# Calculated effective hole mass, lattice parameter a, minimum direct gap and effective electron mass of crystals of space group P3 that contain oxygen

The following table lists 7 crystals of space group P3 that contain oxygen together with their effective hole mass, lattice parameter a, minimum direct gap and effective electron mass, values that were obtained from PBE calculations carried out in CP2K.

```
crystal	hole mass (mₑ)	a (Å)	minimum direct gap (eV)	electron mass (mₑ)
Si2GeCO8	1.937	4.794	3.96	0.8
Si2SnCO8	2.293	4.935	2.59	0.8
HfSi2GeO8	2.381	5.320	4.36	0.7
SiGe2SnO8	2.482	5.271	2.75	0.5
ZrSi2GeO8	2.536	5.323	4.38	0.8
Si2GePbO8	2.744	5.260	1.76	0.9
HfSiGe2O8	2.762	5.303	4.19	0.9
```

Within this set, ZrSi2GeO8 has the largest lattice parameter a, at 5.323 Å, whereas Si2GeCO8 has the smallest lattice parameter a, at 4.794 Å. On the whole, crystals with a larger minimum direct gap also tend to have a larger lattice parameter a, although the tendency is not without exceptions. An exception can be seen in Si2GeCO8 compared with Si2GePbO8, since Si2GeCO8 has a larger minimum direct gap (3.96 eV as opposed to 1.76 eV) but a smaller lattice parameter a (4.794 Å as opposed to 5.260 Å).